For 10 crystals that contain rhenium, the volume per atom and density were calculated with EAM using LAMMPS 22 Jul 2025 and are given below. The column with the mean atomic mass follows from the formula alone.

```
crystal  structure  volume per atom (Å³)  mean atomic mass (u)  density (g/cm³)
ReW4          R-3m                 15.24                 184.3             20.1
ReW4          C2/m                 15.15                 184.3             20.2
ReW3         Pm-3n                 15.61                 184.4             19.6
ReW3          Immm                 15.14                 184.4             20.2
ReW3          R-3m                 15.11                 184.4             20.3
ReW3          P2/m                 15.10                 184.4             20.3
Re2W5         C2/m                 14.98                 184.5             20.4
ReW2          Fmmm                 14.86                 184.6             20.6
ReW           Cmmm                 14.78                 185.0             20.8
Re7W          Pmmm                 14.94                 185.9             20.7
```

As a tendency, the density is lower for the crystals with a larger volume per atom. Re7W does not follow this tendency: its volume per atom is larger than that of ReW2 (14.94 Å³ compared with 14.86 Å³), yet its density is higher (20.7 g/cm³ compared with 20.6 g/cm³). In this set, ReW has the smallest volume per atom, 14.78 Å³, and ReW3 (Pm-3n) the largest, 15.61 Å³.